Volume per atom and density of states near the Fermi level of crystals of three elements

This table holds volume per atom and density of states near the Fermi level for 7 crystals of three elements. The calculations used optB88-vdW as implemented in SIESTA.

| crystal | structure | volume per atom (Å³) | DOS within 0.2 eV of the Fermi level (states/eV per atom) |
|---|---|---|---|
| BaAgAs | P-6m2 | 28.1 | 0.0 |
| Y2CoAg | P4/mmm | 20.9 | 0.8 |
| Rh3Pb2S2 | R-3m | 19.9 | 0.5 |
| SrNi2Ge2 | I4/mmm | 18.2 | 0.7 |
| Zn3SnO | Pm-3m | 16.0 | 0.4 |
| TaIr2Mo | P4/mmm | 15.6 | 0.7 |
| NbAlRu2 | Heusler | 14.9 | 0.1 |

Sorted by density of states near the Fermi level, the crystals show no clear pattern in volume per atom. The largest volume per atom is found for BaAgAs (28.1 Å³), the smallest volume per atom for NbAlRu2 (14.9 Å³).